# Band gaps in crystals that contain tellurium, calculated values

r2SCAN calculations in GPAW 26.7.0 supply the band gaps for the 16 crystals that contain tellurium of this table. The geometries used here had been relaxed with PBEsol. The column of mean atomic mass is taken from the formula of each crystal.

| crystal | structure | mean atomic mass (u) | band gap (eV) |
|---|---|---|---|
| Mg3TeC | Pm-3m | 43 | 1.182 |
| Ca2TeSe | P4/mmm | 72 | 2.070 |
| MgTe | rock salt | 76 | 1.017 |
| CaYScTe2Se2 | P2/m | 84 | 0.896 |
| Sn4TeSeS2 | Pm | 93 | 0.360 |
| CeTeO | half-Heusler | 95 | 0.867 |
| BeTe3 | P-42_1m | 98 | 0.382 |
| Zn5HgTe4Se2 | P3m1 | 100 | 0.827 |
| Cu3SbTe4 | Fmm2 | 103 | 0.000 |
| MnCdTe2 | P3m1 | 106 | 0.966 |
| Ge3SnTe4 | Cm | 106 | 0.264 |
| In2Ag2Te3S | C2 | 108 | 0.564 |
| AgSbTe2 | R-3m | 121 | 0.000 |
| PtTeSe | P3m1 | 134 | 0.000 |
| HgPb3Te3S | P3m1 | 155 | 0.000 |
| PbTe | WC type | 167 | 0.000 |

In most cases, a crystal with a larger band gap has a lower mean atomic mass. MnCdTe2 runs against this: its band gap is larger than that of Sn4TeSeS2 (0.966 eV against 0.360 eV), yet its mean atomic mass is higher (106 u against 93 u).